### Ionisation energy and minimum direct gap of films that contain oxygen

Here we give the ionisation energy and minimum direct gap of 10 films that contain oxygen. The values come from r2SCAN calculations in GPAW.

| crystal | crystal structure | film | ionisation energy (eV) | minimum direct gap (eV) |
|---|---|---|---|---|
| HfO2(110) | I4_1/amd | 4.2 Å | 5.56 | 3.419 |
| Al2CO(11-20) | P-6m2 | 3.5 Å | 5.68 | 2.872 |
| Bi2SeO2(101) | I4/mmm | 11.1 Å | 4.80 | 1.874 |
| CsAuO(100) | Cmcm | 5.8 Å | 2.75 | 1.894 |
| SiGeO4(100) | P2_1 | 4.3 Å | 8.74 | 5.028 |
| MgO(001) | – | 8 Å, Mg at the surface | 5.46 | 4.271 |
| Au2O3(010) | Fdd2 | 6.4 Å | 6.70 | 0.407 |
| Na2TeO3(100) | Pma2 | 10.6 Å | 4.17 | 3.717 |
| TiGeO4(010) | Cmmm | 12.9 Å | 8.11 | 1.739 |
| Cs2O(11-20) | R-3m | 10.3 Å | 2.17 | 1.155 |

The ionisation energy ranges from 2.17 eV for Cs2O(11-20) to 8.74 eV for SiGeO4(100). The ionisation energy does not follow the minimum direct gap in any clear way here.